# Calculated density of states at the Fermi level and net spin moment per atom: crystals that contain oxygen

For 17 crystals that contain oxygen, we calculated the density of states at the Fermi level and net spin moment per atom with r2SCAN, using the unnamed code. The results are collected in the table.

| crystal | structure | DOS at the Fermi level (states/eV per atom) | net moment per atom (μB) |
|---|---|---|---|
| DyAgO2 | I4_1/amd | 1.24 | 1.25 |
| ZnFeO2 | P4/mmm | 0.60 | 1.01 |
| SrFeO2 | P4/mmm | 0.97 | 1.00 |
| FePbO2 | P4/mmm | 1.08 | 0.97 |
| NdAgO2 | I4_1/amd | 0.03 | 0.75 |
| BaRuO3 | cubic perovskite | 0.24 | 0.46 |
| RuPbO3 | cubic perovskite | 0.26 | 0.42 |
| SrRuO3 | cubic perovskite | 0.22 | 0.42 |
| CaRuO3 | cubic perovskite | 0.22 | 0.41 |
| VO2 | fluorite | 0.54 | 0.33 |
| VO2 | rutile | 0.42 | 0.33 |
| ZnCuO2 | P3m1 | 0.62 | 0.25 |
| LaTiO3 | P3m1 | 0.37 | 0.20 |
| Ca2TiRuO6 | I4/m | 0.25 | 0.20 |
| MgCuO2 | P-6m2 | 0.36 | 0.13 |
| Mg4CuO5 | I4/m | 0.44 | 0.10 |
| ZnCuSn2O6 | R3 | 0.49 | 0.10 |

In this table, the density of states at the Fermi level and the net spin moment per atom show no clear relation. The density of states at the Fermi level ranges from 0.03 states/eV per atom for NdAgO2 to 1.24 states/eV per atom for DyAgO2.